# The density and mean nearest-neighbour distance of crystals that contain potassium compared

Here we look at 8 crystals that contain potassium. Their density and mean nearest-neighbour distance, given in the table, come from calculations with PET-OMAD-S carried out in UPET 0.3.1. Unlike the other columns, the mean atomic mass needs no calculation of this kind, since it follows from the formula.

```
crystal              density (g/cm³)  mean nearest-neighbour distance (Å)  mean atomic mass (u)
KNaI2 (P4/mmm)                 3.417                               3.3724                  79.0
KCuH2O2 (C2)                   2.768                               1.3963                  22.8
KCNO (R3m)                     1.692                               1.5987                  20.3
KSrHfBiO6 (F-43m)              7.214                               2.2231                  61.0
KCu4S3 (P4/mmm)                4.822                               2.4213                  48.7
K2Pt (antifluorite)            4.337                               3.2390                  91.1
K2MoO4 (spinel)                3.272                               2.0407                  34.0
K2HfF6 (C2/c)                  4.817                               2.1989                  41.2
```

The mean nearest-neighbour distance and the mean atomic mass tend to rise together: where the mean nearest-neighbour distance is larger, the mean atomic mass is usually higher too. KNaI2 and K2Pt go against this tendency. KNaI2 has the larger mean nearest-neighbour distance (3.3724 Å against 3.2390 Å), yet its mean atomic mass is lower: 79.0 u against 91.1 u. The mean nearest-neighbour distance is largest for KNaI2, at 3.3724 Å, and smallest for KCuH2O2, at 1.3963 Å.